# Crystals of space group I4/mmm: formation energy and volume per atom from calculation

Using MACE-MPA-0 as implemented in MACE, we computed the formation energy and volume per atom of 14 crystals of space group I4/mmm, and the table shows them side by side.

```
crystal	formation energy (eV/atom)	volume per atom (Å³)
Ba4ZrHf2TiO12	-3.41	14.6
Ir2Si2Ge	-0.35	15.9
Ba2Tl2CuO6	-1.54	16.7
VSi2	-0.43	12.7
HfV2N3	-1.31	10.1
Nb5SbO6	-1.80	13.5
CrSi2	-0.32	11.8
K2Na2H3Cl	-0.60	22.6
CaGa2Si2	-0.16	20.2
HfSn2O6	-2.27	11.0
SrS2	-1.30	27.4
Sr2AgO4	-1.72	15.1
LuNi2B2C	-0.54	10.5
NiSi2	-0.01	12.2
```

No clear link between formation energy and volume per atom emerges from these rows. HfV2N3 and SrS2 have nearly the same formation energy, −1.31 eV/atom and −1.30 eV/atom, yet their volumes per atom differ clearly: 10.1 Å³ against 27.4 Å³.